**Table of change in volume per atom and distance to the site's neighbours for point defects in crystals that contain zirconium**

Using SevenNet 0.13.0 with SevenNet-0, the change in volume per atom and distance to the site's neighbours were calculated for 11 point defects in crystals that contain zirconium. The table shows the results.

```
crystal    crystal structure                                             defect  change in volume (%)  mean distance to neighbours (Å)
ZrV2                I4_1/amd  12.5% Ta, +2.4% biaxial strain in the (001) plane                 -1.07                            3.035
Zr2Fe2AsI                R3m                         Pb-doped, cell of 24 atoms                  2.61                            2.884
ZrTiO4                Pmc2_1                                            12.5% P                 -7.59                            2.545
ZrTi3O8                 C222                         As-doped, cell of 36 atoms                  5.79                            2.539
Zr3CN2                  C2/m                          B-doped, cell of 24 atoms                  0.85                            2.352
Zr2Ti2CN3               R-3m                          H-doped, cell of 32 atoms                 -0.04                            2.289
Zr3HfO8                 Amm2                                            12.5% N                  0.44                            2.162
Zr3GeO8                I-42m                          V-doped, cell of 24 atoms                 -2.95                            2.161
ZrHf2TiO8                 Pm                         Nb-doped, cell of 24 atoms                  0.19                            2.138
K2ZrWO6               P4/mmm                                            16.7% N                  0.60                            2.044
Sr2ZrTiO6               I4/m                                            8.33% N                  1.44                            2.039
```

Sorting by change in volume per atom does not bring the distance to the site's neighbours into any recognisable order for this set.